For 10 crystals of space group P3m1 that contain antimony, CP2K 2026.2 calculations at the PBEsol level give the density and mean nearest-neighbour distance shown below.

```
crystal	density (g/cm³)	mean nearest-neighbour distance (Å)
HfPbSbN	9.29	2.44
ZnInNiSb	7.81	2.57
AuSbSe2	6.83	2.60
AlGaIn2Sb4	5.18	2.74
Al2GaIn3Sb6	5.08	2.73
InAlSb2	4.90	2.73
GaAlSb2	4.76	2.68
SrAl2CdSb	4.50	2.84
Al5BSb6	4.31	2.59
Al3SbAs2	3.81	2.51
```

The mean nearest-neighbour distance does not follow the density in any clear way. The mean nearest-neighbour distance is largest for SrAl2CdSb, at 2.84 Å, and smallest for HfPbSbN, at 2.44 Å.